The table below lists the elastic constant C12, Poisson's ratio and mean nearest-neighbour distance of 10 crystals of three elements, all calculated with PET-MAD-S 1.6+D3(BJ) in UPET.

| crystal | C12 (GPa) | Poisson's ratio | mean nearest-neighbour distance (Å) |
|---|---|---|---|
| Hg7Se2S5 (I-4m2) | 37 | 0.4015 | 2.576 |
| RbCaF3 (cubic perovskite) | 22 | 0.2877 | 2.399 |
| ScInO3 (R32) | 161 | 0.3142 | 2.091 |
| BiSbSe3 (R3m) | 22 | 0.2602 | 2.852 |
| AgNbO3 (Fd-3m) | 90 | 0.3195 | 2.104 |
| Al2SeS (R3m) | 30 | 0.2581 | 2.378 |
| Sb2Te2S (P3m1) | 23 | 0.2517 | 2.913 |
| Ga5Sb2P3 (R3m) | 38 | 0.2507 | 2.416 |
| In2TeSe (P3m1) | 21 | 0.2644 | 2.741 |
| Pt3SnS8 (P-3m1) | 46 | 0.2296 | 2.404 |

As a rule, though with exceptions, the elastic constant C12 is lower where the mean nearest-neighbour distance is larger. Hg7Se2S5 and RbCaF3 go against this. Hg7Se2S5 has the larger mean nearest-neighbour distance of the two (2.576 Å against 2.399 Å), yet its elastic constant C12 is higher: 37 GPa against 22 GPa. Sb2Te2S has the largest mean nearest-neighbour distance in the table at 2.913 Å, and ScInO3 the smallest at 2.091 Å. ScInO3 and AgNbO3 have nearly the same mean nearest-neighbour distance (2.091 Å and 2.104 Å) but clearly different values of elastic constant C12: 161 GPa and 90 GPa.